# Crystals that contain indium: calculated band gaps

The table below lists the band gaps of 8 crystals that contain indium, calculated with PBE in GPAW 26.7.0. Relaxation of the crystal structures had been carried out with PBEsol beforehand. Unlike the other columns, the mean atomic mass is taken from the formula rather than calculated.

| crystal | structure | mean atomic mass (u) | band gap (eV) |
|---|---|---|---|
| Al6GaInN8 | C2/m | 28.66 | 2.50 |
| YScAlInN4 | Pmm2 | 41.46 | 1.29 |
| ScInN2 | Cmmm | 46.95 | 1.28 |
| ScTiInC | P-6m2 | 54.91 | 0.00 |
| GaInSbAs | R3m | 95.31 | 0.00 |
| ZnIn2Te2Se2 | C2 | 101.17 | 0.69 |
| In4AuPt | R-3m | 141.89 | 0.00 |
| InAgAu2 | F222 | 154.16 | 0.00 |

For the 3 entries that contain nitrogen, the mean band gap comes to 1.69 eV. For the rest it is 0.14 eV. Where band gap is larger, mean atomic mass is usually lower. Compare ZnIn2Te2Se2 with ScTiInC. The band gap of ZnIn2Te2Se2 is larger (0.69 eV against 0.00 eV), yet its mean atomic mass (101.17 u) is higher than that of ScTiInC (54.91 u). As a rule, PBE gives band gaps below the measured ones.